The table below lists the calculated distance to the site's neighbours and change in volume per atom of 10 point defects in crystals that contain aluminium, obtained with SevenNet-l3i5 in SevenNet.

| crystal | crystal structure | defect | mean distance to neighbours (Å) | change in volume (%) |
|---|---|---|---|---|
| Al5Rh2Ru3 | C2/m | 20% Sn | 2.6678 | 5.65 |
| Al2InN3 | P3m1 | Se-doped, cell of 36 atoms | 2.4879 | 3.90 |
| DyAl2 | cubic Laves | 25% Hg | 2.8161 | 3.43 |
| Al13Os4 | C2/m | Sn-doped, cell of 34 atoms | 2.8470 | 1.71 |
| Al2GaInO6 | R3 | Zn-doped, cell of 40 atoms | 2.1532 | 0.74 |
| AlInAs2 | P-4m2 | 25% Sn | 2.7073 | 0.74 |
| YAlIr | Imma | 8.33% Zn | 2.6994 | -0.05 |
| V3Al | Pm-3n | Zn-doped, cell of 32 atoms | 2.6818 | -0.36 |
| AlInO3 | R3c | Zn-doped, cell of 40 atoms | 2.2011 | -0.74 |
| Ca4AlBi | P4mm | Y-doped, cell of 24 atoms | 3.4272 | -1.39 |

No clear connection between distance to the site's neighbours and change in volume per atom can be read from these values. The change in volume per atom ranges from -1.39 % for Y-doped Ca4AlBi up to 5.65 % for Al5Rh2Ru3 with 20% Sn. Both Al5Rh2Ru3 with 20% Sn and AlInAs2 with 25% Sn have close values of distance to the site's neighbours (2.6678 Å and 2.7073 Å), yet Al5Rh2Ru3 with 20% Sn has a change in volume per atom of 5.65 % and AlInAs2 with 25% Sn one of 0.74 %.